### Computed Poisson's ratio and bulk modulus for a set of crystals of four elements

Below are 13 crystals of four elements. For each one, MACE calculations at the MACE-MPA-0+D3(BJ) level give the Poisson's ratio and bulk modulus shown.

```
crystal	structure	Poisson's ratio	bulk modulus (GPa)
Cs2BiSbO4	P1	0.28	23.93
GaIn3As2P2	P-4m2	0.33	66.18
BaSc2TiO6	Imm2	0.31	122.62
Ba2SrTi3O9	Cm	0.27	126.86
Ba2GdSbO6	Fm-3m	0.26	127.59
Pb4BiSb3O14	R-3m	0.31	130.49
LaScIn2O6	P-3m1	0.35	145.42
ZnCdGeO4	Pmma	0.33	147.52
LiLaSn2O6	Fm-3m	0.28	161.48
Y5Sc3In4N12	I-4m2	0.23	176.64
Ba2Ti3PbO9	P-3m1	0.26	179.53
HfTiAl4O10	Amm2	0.28	181.05
ZrHf5Si2O16	I-4m2	0.33	243.96
```

Of all entries, ZrHf5Si2O16 shows the highest bulk modulus (243.96 GPa) and Cs2BiSbO4 the lowest (23.93 GPa). In this table the Poisson's ratio does not follow the bulk modulus in any clear way. The mean bulk modulus is 94.00 GPa for the 3 crystals that contain antimony and 155.13 GPa for the rest.